**Calculated band gap and electron affinity of films that contain sodium**

Calculated values (PBE, GPAW) of the band gap and electron affinity are tabulated for 6 films that contain sodium. Prior to these calculations, all structures had been relaxed with r2SCAN.

| crystal | crystal structure | film | band gap (eV) | electron affinity (eV) |
|---|---|---|---|---|
| Na2PdC2(11-20) | P-3m1 | 8.9 Å | 0.705 | 3.02 |
| NaYS2(11-20) | R-3m | 9.8 Å | 1.873 | 2.84 |
| NaIO4(001) | I4_1/a | 14.7 Å | 2.409 | 5.79 |
| NaNO2(110) | Imm2 | 6.1 Å | 2.753 | 2.94 |
| NaH(001) | rock salt | 21.5 Å | 3.349 | 0.83 |
| NaCNO(11-20) | R3m | 6.9 Å | 4.699 | 1.50 |

Crystals with a larger electron affinity mostly have a smaller band gap. Against the tendency, the band gap of NaIO4(001) is larger than that of Na2PdC2(11-20) (2.409 eV against 0.705 eV), although NaIO4(001) has the larger electron affinity (5.79 eV against 3.02 eV). NaIO4(001) has the largest electron affinity (5.79 eV) and NaH(001) the smallest electron affinity (0.83 eV).